Selected crystals of space group Cc and their calculated formation energy, shear modulus and bulk modulus

Calculations with MACE-MPA-0 in MACE provided the formation energy, shear modulus and bulk modulus of the 12 crystals of space group Cc collected in the following table.

| crystal | formation energy (eV/atom) | shear modulus (GPa) | bulk modulus (GPa) |
|---|---|---|---|
| GaCuHg2Se3S | -0.339 | 17.63 | 48 |
| Ti2N2O | -1.919 | 90.81 | 201 |
| SrGa2O4 | -2.381 | 35.94 | 65 |
| Si3GeSn2N8 | -0.500 | 66.91 | 155 |
| Li3TaTe2Se2 | -0.885 | 6.51 | 13 |
| ScIn2N3 | -0.531 | 44.98 | 114 |
| TiSiN2O | -1.741 | 32.39 | 78 |
| Mg2SiSnO6 | -2.500 | 48.04 | 83 |
| Zn4GeS6 | -0.595 | 27.55 | 47 |
| ZrSiN2O | -1.775 | 38.87 | 121 |
| HfSiN2O | -1.894 | 52.16 | 122 |
| ScInO3 | -2.604 | 65.86 | 151 |

Among the crystals in the table, Ti2N2O has the highest bulk modulus, at 201 GPa, and Li3TaTe2Se2 has the lowest bulk modulus, at 13 GPa. The table shows a tendency for the bulk modulus to increase along with the shear modulus, such that crystals with a higher shear modulus mostly have a higher bulk modulus. Mg2SiSnO6 and ZrSiN2O do not follow the tendency. The shear modulus is 48.04 GPa for Mg2SiSnO6 and 38.87 GPa for ZrSiN2O, so higher for Mg2SiSnO6, while the bulk modulus of Mg2SiSnO6 (83 GPa) is lower than that of ZrSiN2O (121 GPa). Among the crystals in the table, 6 contain nitrogen. Their mean bulk modulus is 132 GPa, compared with 68 GPa for the remainder.